Here we collect 18 point defects in crystals that contain arsenic and their outward shift of the neighbours and maximum shift of a host atom. Every value was calculated with PET-OMat-S, using UPET 0.3.1.

| crystal | crystal structure | defect | mean outward shift of neighbours (Å) | max. shift of a host atom (Å) |
|---|---|---|---|---|
| Al3Ga3SbAs5 | P3m1 | Ga vacancy (next to 3 As and 1 Sb), cell of 47 atoms | -0.267 | 0.48 |
| Al4Ga2As5P | P3m1 | As vacancy (site 2 of 5), cell of 35 atoms | -0.232 | 0.28 |
| GaAs | zinc blende | Ga vacancy, cell of 31 atoms | -0.220 | 0.22 |
| Al7As3P4 | R3m | As vacancy (site 2 of 3), cell of 41 atoms | -0.176 | 0.27 |
| Al2In2As3P | R3m | In vacancy (next to 1 As and 3 P), cell of 31 atoms | -0.149 | 0.16 |
| GaIn3AsP3 | R3m | P vacancy (next to 4 In), cell of 31 atoms | -0.144 | 0.26 |
| Ga4Sb3As | Amm2 | As-on-Sb antisite (site 2 of 2), cell of 32 atoms | -0.130 | 0.14 |
| Al4InAs2P3 | R3m | Al vacancy (site 1 of 4), cell of 39 atoms | -0.129 | 0.35 |
| AlAs | zinc blende | Al vacancy, cell of 31 atoms | -0.090 | 0.09 |
| Al2AsP | P3m1 | Al vacancy (next to 3 As and 1 P), cell of 31 atoms | -0.040 | 0.17 |
| AlGa2InAs4 | P3m1 | As vacancy (next to 1 Al and 3 Ga), cell of 31 atoms | -0.026 | 0.78 |
| Hg3AsSe3SI | P6_3mc | Se-on-Hg antisite, cell of 36 atoms | -0.007 | 1.02 |
| GaMoAs | Fmm2 | Mo-on-As antisite, +0.8% biaxial strain in the (110) plane, cell of 27 atoms | -0.003 | 0.04 |
| In3Sb2As | P3m1 | Sb-on-In antisite (next to 4 Sb), cell of 24 atoms | 0.098 | 0.11 |
| In2SbAs | R3m | In-on-As antisite (site 1 of 2), cell of 32 atoms | 0.119 | 0.15 |
| Al2Ga2AsN3 | P3m1 | Ga vacancy (next to 1 N), cell of 31 atoms | 0.164 | 0.39 |
| AlIn2SbAs2 | P3m1 | Sb-on-Al antisite, cell of 24 atoms | 0.213 | 0.26 |
| Al4Sb2AsP | Cm | Sb-on-P antisite, cell of 32 atoms | 0.220 | 0.23 |

In terms of maximum shift of a host atom, the Mo-on-As antisite in GaMoAs sits at the low end with 0.04 Å and the Se-on-Hg antisite in Hg3AsSe3SI at the high end with 1.02 Å. There is no clear pattern linking the maximum shift of a host atom to the outward shift of the neighbours in this table.